### Calculated densities of crystals that contain vanadium

We calculate the densities of 12 crystals that contain vanadium with r2SCAN in VASP 6.6.1, and the following table reports the results. We derive the mean atomic mass from the formula alone, not from the calculations.

```
crystal,structure,mean atomic mass (u),density (g/cm³)
NbVMo2O8,P2/m,38.6,5.914
TiV4Si3,I4/mcm,42.0,5.268
TaV2MoO6,R3,47.5,7.367
K4NbVAg2S8,F222,48.3,2.961
TaVO4,I-4m2,49.3,6.714
TiVW2O8,Cmm2,49.5,7.713
TaNb4VN6,Amm2,57.3,9.205
ZrV2,cubic Laves,64.4,6.498
TaVN2,P-3m1,65.0,11.041
Ta2VC3,C2/m,74.8,11.823
VWSi,half-Heusler,87.6,8.556
Ta2V3Si,P6_3/mmc,90.5,10.290
```

As a rule, though not without exception, the crystals with the higher density also show the higher mean atomic mass. One exception concerns NbVMo2O8 and K4NbVAg2S8: NbVMo2O8 has the higher density, 5.914 g/cm³ compared with 2.961 g/cm³, but its mean atomic mass, 38.6 u, is lower than the 48.3 u of K4NbVAg2S8. The heavier atoms of K4NbVAg2S8 would by themselves make it denser than NbVMo2O8. The room they take up reverses this: the volume per atom is 27.077 Å³ for K4NbVAg2S8 and 10.850 Å³ for NbVMo2O8.

Calculations of this kind do not show whether all of these crystals can be made. Some of them exist only on paper.